Exercise: bulk modulus and elastic constant C13 for a set of crystals of three elements

The table below listed the bulk modulus and elastic constant C13 of 12 crystals of three elements, all calculated with PBE in the unnamed plane-wave code.

```
crystal   structure  bulk modulus (GPa)  C13 (GPa)
Rb2NiO2      I4/mmm                  24       16.0
GaInSb2         R3m                  39       20.8
CdHg2Te3       P3m1                  34       22.0
GaPO4           I-4                  26       22.6
Mg2TeSe       P-6m2                  52       26.6
Al2AsP        P-4m2                  75       54.9
Si14GeC       P-42m                  95       61.4
Al3CuPt        P3m1                 124       63.3
Sc5PN4         R-3m                 169       93.4
GaInO3          R32                 172      106.3
ZrTiC2       P4/mmm                 229      106.8
Fe2Ni9Pt      P-3m1                 200      115.1
```

The table showed a tendency for the bulk modulus to be higher in crystals whose elastic constant C13 was higher. Comparing GaPO4 with GaInSb2 gave a counterexample. The elastic constant C13 of GaPO4, 22.6 GPa, was higher than that of GaInSb2, 20.8 GPa, whereas its bulk modulus, 26 GPa, was lower than the 39 GPa found for GaInSb2. The elastic constant C13 was highest for Fe2Ni9Pt and lowest for Rb2NiO2, with values of 115.1 GPa and 16.0 GPa.